**Calculated band gap, Debye temperature and Poisson's ratio of crystals of space group R3m that contain oxygen**

The 6 crystals of space group R3m that contain oxygen in the table below are compared by their band gap, Debye temperature and Poisson's ratio, which were computed with VASP at the r2SCAN level.

```
crystal  band gap (eV)  elastic Debye temperature (K)  Poisson's ratio
CsClO3             5.9                            205           0.2718
LaSbO3             4.0                            213           0.3679
ScSbO3             3.9                            374           0.3179
RbIO3              3.2                            240           0.2405
KNbO3              2.7                            453           0.3352
Sn4S7O             1.3                            319           0.2351
```

The band gap and the Debye temperature appear to be inversely linked, since a larger band gap generally comes with a lower Debye temperature in this set. One exception can be seen when comparing ScSbO3 with RbIO3. Although ScSbO3 has the larger band gap (3.9 eV against 3.2 eV), its Debye temperature of 374 K is higher than that of RbIO3, which is 240 K. The band gap ranges from 1.3 eV for Sn4S7O, which has the smallest band gap, up to 5.9 eV for CsClO3, which has the largest band gap.